For 8 crystals of three elements, the table lists formation energy and minimum optical phonon frequency. These are calculated values, obtained with MACE-MPA-0 in MACE.

```
crystal,structure,formation energy (eV/atom),min. optical phonon at Γ (cm⁻¹)
Mg5Zn3Se8,R3m,-0.881,-77
Zr7HfN8,C2/m,-1.756,100
YClO,P4/nmm,-3.204,85
Zr2HfS6,I4/mmm,-1.278,37
Ta2SiC,Pmm2,-0.178,75
ZnSn4Te5,I4/mmm,-0.266,-89
LiInSe2,I-42d,-0.889,60
ScB3O6,C2,-2.854,131
```

On the whole, crystals with a higher minimum optical phonon frequency have a lower formation energy, though not without exceptions. Take Ta2SiC and Mg5Zn3Se8, which do not fit: the minimum optical phonon frequency of Ta2SiC is higher (75 cm⁻¹, against −77 cm⁻¹ for Mg5Zn3Se8), whilst its formation energy is higher (−0.178 eV/atom, against −0.881 eV/atom). Ta2SiC has the highest formation energy in the table, at −0.178 eV/atom, and YClO the lowest, at −3.204 eV/atom. Imaginary phonon frequencies are given as negative numbers in the table. A negative value therefore means the structure isn't stable in this form.